Given: the minimum direct gaps of 6 crystals of space group I-4, as calculated with revTPSS in VASP 6.6.1. The geometries come from an earlier relaxation with another method, r2SCAN. Only the mean atomic mass is taken from the formula. The calculations do not supply it.

| crystal | mean atomic mass (u) | minimum direct gap (eV) |
|---|---|---|
| GaPO4 | 27.45 | 5.43 |
| SiGeO4 | 27.45 | 5.23 |
| BPO4 | 17.63 | 8.03 |
| AlPO4 | 20.33 | 6.23 |
| BPS4 | 28.34 | 2.68 |
| Zn2SiSnAs4 | 72.16 | 0.70 |

Crystals with a larger minimum direct gap mostly have a lower mean atomic mass.